Crystals of space group C2/m: mean nearest-neighbour distance, maximum zone-centre phonon frequency without LO shift, Young's modulus and bulk modulus

The table lists the mean nearest-neighbour distance, maximum zone-centre phonon frequency without LO shift, Young's modulus and bulk modulus of 9 crystals of space group C2/m. All values were calculated with MACE-MPA-0 in MACE 0.3.16.

```
crystal     mean nearest-neighbour distance (Å)  max. phonon at Γ, no LO shift (cm⁻¹)  Young's modulus (GPa)  bulk modulus (GPa)
Mn3FeTe4                                 2.8049                                 153.7                   52.5                36.1
TiVSn2S8                                 2.4444                                 311.4                   59.2                42.9
Sr4ScNbS8                                2.6070                                 391.6                   63.5                54.7
Mg3ZnSe4                                 2.7176                                 283.3                   95.3                63.8
CoRuSi4                                  2.3278                                 358.8                  126.9               167.3
TiTa2Nb2N5                               2.1485                                 558.9                  207.6               278.9
FeNi2Pt                                  2.5485                                 230.5                  210.1               199.4
Ni2Rh3                                   2.5878                                 211.3                  279.2               238.0
W3MoSi8                                  2.6089                                 402.2                  479.6               294.9
```

Crystals with a higher Young's modulus tend to have a higher bulk modulus. The trend is not strict. FeNi2Pt and TiTa2Nb2N5 run against this trend. FeNi2Pt has the higher Young's modulus (210.1 GPa against 207.6 GPa). Yet its bulk modulus is lower, at 199.4 GPa against 278.9 GPa.